Calculated elastic constant C11 and elastic constant C13 of 9 crystals that contain lanthanum are given below. Method: SevenNet-l3i5+D3(BJ). Program: SevenNet 0.13.0.

```
crystal	structure	C11 (GPa)	C13 (GPa)
LaBiTe2O	P4/nmm	91.38	33.7
LaH2F	P6/mmm	135.86	34.7
LaAgTeO	P3m1	71.95	36.3
La5ScO9	R3	167.60	53.3
La2YScO6	R3	252.80	75.2
LaLuO3	P3m1	201.65	84.7
LaY2ScO6	R3	258.60	84.7
LaY2AlO6	R3	281.77	85.1
LaLuAl2O6	P4/mmm	327.45	138.4
```

The elastic constant C13 of LaLuAl2O6, 138.4 GPa, is the highest in the table. That of LaBiTe2O, 33.7 GPa, is the lowest. In most cases, the higher the elastic constant C11, the higher the elastic constant C13. One exception: LaBiTe2O, with elastic constant C11 91.38 GPa, has an elastic constant C13 of 33.7 GPa, while LaAgTeO, with elastic constant C11 71.95 GPa, has 36.3 GPa. So LaBiTe2O has the higher elastic constant C11 but its elastic constant C13 is lower.